## Fermi velocity and density of states near the Fermi level across crystals of space group R3m

This table gives Fermi velocity and density of states near the Fermi level for 14 crystals of space group R3m. Calculations done in GPAW 26.7.0 at the LDA level. Relaxation was done separately, with rev-vdW-DF2. Mean atomic mass here is a formula value, not an output of the runs.

<table>
<tr><th>crystal</th><th>mean atomic mass (u)</th><th>mean Fermi velocity (×10⁵ m/s)</th><th>DOS within 0.2 eV of the Fermi level (states/eV per atom)</th></tr>
<tr><td>GaCuO2</td><td>41.32</td><td>1.7</td><td>0.369</td></tr>
<tr><td>NbS2</td><td>52.34</td><td>2.3</td><td>0.927</td></tr>
<tr><td>VGe2Sb</td><td>79.49</td><td>2.4</td><td>0.821</td></tr>
<tr><td>CrCuIN</td><td>64.11</td><td>2.4</td><td>0.573</td></tr>
<tr><td>ReTe2</td><td>147.14</td><td>2.5</td><td>0.835</td></tr>
<tr><td>VGe2As</td><td>67.78</td><td>2.8</td><td>0.656</td></tr>
<tr><td>NbC</td><td>52.46</td><td>3.0</td><td>0.448</td></tr>
<tr><td>TaC</td><td>96.48</td><td>3.2</td><td>0.358</td></tr>
<tr><td>CdTe2C</td><td>94.91</td><td>4.7</td><td>0.475</td></tr>
<tr><td>SiPbSb2</td><td>119.70</td><td>5.0</td><td>0.299</td></tr>
<tr><td>CdSnTeSe</td><td>109.42</td><td>5.1</td><td>0.178</td></tr>
<tr><td>AgInTe2</td><td>119.47</td><td>5.9</td><td>0.513</td></tr>
<tr><td>GaAgTe2</td><td>108.20</td><td>6.3</td><td>0.585</td></tr>
<tr><td>HgSnTeSe</td><td>131.47</td><td>7.4</td><td>0.406</td></tr>
</table>

For Fermi velocity, HgSnTeSe is at the top with 7.4 ×10⁵ m/s and GaCuO2 at the bottom with 1.7 ×10⁵ m/s. Fermi velocity and mean atomic mass tend to rise together here. There are exceptions.

One case that does not fit: GaAgTe2 against ReTe2. The Fermi velocity of GaAgTe2 is higher (6.3 ×10⁵ m/s against 2.5 ×10⁵ m/s). Its mean atomic mass is lower (108.20 u against 147.14 u). Another exception: NbC against VGe2Sb. The Fermi velocity of NbC is higher, 3.0 ×10⁵ m/s against 2.4 ×10⁵ m/s. Its mean atomic mass is still lower, 52.46 u against 79.49 u. Of these crystals, 6 contain tellurium. Their Fermi velocities average 5.3 ×10⁵ m/s, against 2.9 ×10⁵ m/s for the others.